## Maximum zone-centre phonon frequency without LO shift, Young's modulus, minimum optical phonon frequency and longitudinal speed of sound for crystals that contain nitrogen

Each row holds one of 14 crystals that contain nitrogen. The columns give the maximum zone-centre phonon frequency without LO shift, Young's modulus, minimum optical phonon frequency and longitudinal speed of sound, calculated with SevenNet-0 in SevenNet.

```
crystal           max. phonon at Γ, no LO shift (cm⁻¹)  Young's modulus (GPa)  min. optical phonon at Γ (cm⁻¹)  longitudinal speed of sound (km/s)
NaAuC2N2 (R-3)                                    2182                   22.1                               24                                 2.9
Cd2SiGeN4 (Pc)                                     819                  179.8                               86                                 6.3
Nb5MoN6 (Cmmm)                                     723                  242.3                             −136                                 7.2
CdGeN2 (P2_1/c)                                    691                  110.8                               61                                 5.2
HfTiN2 (P-6m2)                                     643                  315.1                              163                                 6.7
TaWCN (P-6m2)                                      604                  266.4                               46                                 5.6
Ti6CN5 (C2/m)                                      592                  388.0                              152                                 9.6
In4N3F3 (C2)                                       589                  106.8                               96                                 5.0
Nb3MoN4 (P-6m2)                                    577                  186.0                               64                                 6.7
NbN (I4_1md)                                       546                  374.5                              152                                 7.9
HfTiN2 (Pmmn)                                      529                  294.3                               92                                 6.7
ZrTiMoN3 (P3m1)                                    512                  160.5                               87                                 6.7
Zr3HfN4 (P4/mmm)                                   447                  266.4                               66                                 6.8
In3AsPN (Imm2)                                     367                   49.6                               39                                 3.9
```

The longitudinal speed of sound and the Young's modulus tend to rise together. Where the longitudinal speed of sound is higher, the Young's modulus is mostly higher too. Against the trend, the Young's modulus of Nb5MoN6 is lower than that of HfTiN2 (P-6m2), at 242.3 GPa against 315.1 GPa. This holds although the longitudinal speed of sound of Nb5MoN6 is higher, at 7.2 km/s against 6.7 km/s.

Negative entries in the phonon table denote imaginary frequencies. An imaginary frequency shows that the structure is not stable in this form.